The minimum direct gaps of 8 crystals of two elements follow. They were calculated with VASP 6.6.1, using G0W0@PBE. The crystal structures were relaxed beforehand with a different method, r2SCAN+D3(BJ). Mean atomic mass comes from the chemical formula alone, not from the calculations.

| crystal | structure | minimum direct gap (eV) | mean atomic mass (u) |
|---|---|---|---|
| HCl | Cmc2_1 | 8.976 | 18 |
| MgCl2 | CdI2 type | 8.130 | 32 |
| HfCl4 | P2/c | 6.479 | 64 |
| HgBr | I4/mmm | 3.646 | 140 |
| SnS2 | Ibam | 3.297 | 61 |
| HfS2 | CdI2 type | 2.759 | 81 |
| HfSe2 | CdI2 type | 2.298 | 112 |
| InSe | C2/m | 1.826 | 97 |

Of all entries, HCl has the largest minimum direct gap: 8.976 eV. At the other end is InSe, with 1.826 eV. There is a negative tendency. Where the minimum direct gap is larger, the mean atomic mass is mostly lower. Not every pair fits. For HgBr the minimum direct gap is 3.646 eV and the mean atomic mass is 140 u. For HfS2 they are 2.759 eV and 81 u. The mean atomic mass of HgBr is higher, although its minimum direct gap is larger. Split the table. The 3 crystals that contain chlorine average 7.862 eV in minimum direct gap. The others average 2.765 eV.